For this part of the report, 8 point defects in crystals that contain phosphorus were calculated with PBE in VASP 6.6.1, and their distance to the site's neighbours and change in volume per atom are given in the table.

```
crystal    crystal structure                      defect  mean distance to neighbours (Å)  change in volume (%)
In5As2P3                Imm2                      20% Zn                             2.47                  -4.9
TaNbP2                    Cm                      25% Mo                             2.51                  -1.3
In2AsP                   R3m  Ge-doped, cell of 28 atoms                             2.49                  -0.8
Nb6AsP5                   C2                    16.7% Ti                             2.54                  -0.4
Ga2SbP                 P-4m2                      25% Sn                             2.62                  -0.1
LaNi2P2               I4/mmm  Co-doped, cell of 25 atoms                             2.28                   0.0
Al2GaP3                 P3m1                    8.33% Si                             2.43                   0.9
AlGa3As3P               Amm2                    8.33% Cd                             2.61                   1.2
```

Within this set of crystals, change in volume per atom and distance to the site's neighbours showed no clear connection. The largest distance to the site's neighbours in the table was found for Ga2SbP with 25% Sn, at 2.62 Å, while the smallest distance to the site's neighbours was that of Co-doped LaNi2P2, at 2.28 Å. For the 3 crystals that contain gallium, the mean distance to the site's neighbours came to 2.55 Å, compared with 2.46 Å for all the others.